We start with a table of 7 crystals of space group R3m. Its columns show the elastic constant C33, Young's modulus and mean nearest-neighbour distance, each calculated with UPET 0.3.1 at the PET-OMat-S level.

```json
[
  {"crystal": "GaIn3Sb4", "C33 (GPa)": 75.3, "Young's modulus (GPa)": 47, "mean nearest-neighbour distance (Å)": 2.805},
  {"crystal": "AlIn4P2N3", "C33 (GPa)": 187.9, "Young's modulus (GPa)": 85, "mean nearest-neighbour distance (Å)": 2.213},
  {"crystal": "CoPt2IrSi8", "C33 (GPa)": 208.5, "Young's modulus (GPa)": 86, "mean nearest-neighbour distance (Å)": 2.401},
  {"crystal": "LaCrFeO4", "C33 (GPa)": 177.5, "Young's modulus (GPa)": 103, "mean nearest-neighbour distance (Å)": 2.058},
  {"crystal": "Ga2CS", "C33 (GPa)": 131.9, "Young's modulus (GPa)": 130, "mean nearest-neighbour distance (Å)": 2.086},
  {"crystal": "Ga3In4N7", "C33 (GPa)": 284.1, "Young's modulus (GPa)": 173, "mean nearest-neighbour distance (Å)": 2.049},
  {"crystal": "Hf2NbMoC4", "C33 (GPa)": 475.8, "Young's modulus (GPa)": 431, "mean nearest-neighbour distance (Å)": 2.255}
]
```

In most cases, a crystal whose Young's modulus is higher also has a higher elastic constant C33. Not every pair follows this. The elastic constant C33 of Ga2CS (131.9 GPa) is lower than that of AlIn4P2N3 (187.9 GPa), even though Ga2CS has a higher Young's modulus, 130 GPa against 85 GPa. The elastic constant C33 ranges from 75.3 GPa for GaIn3Sb4 up to 475.8 GPa for Hf2NbMoC4.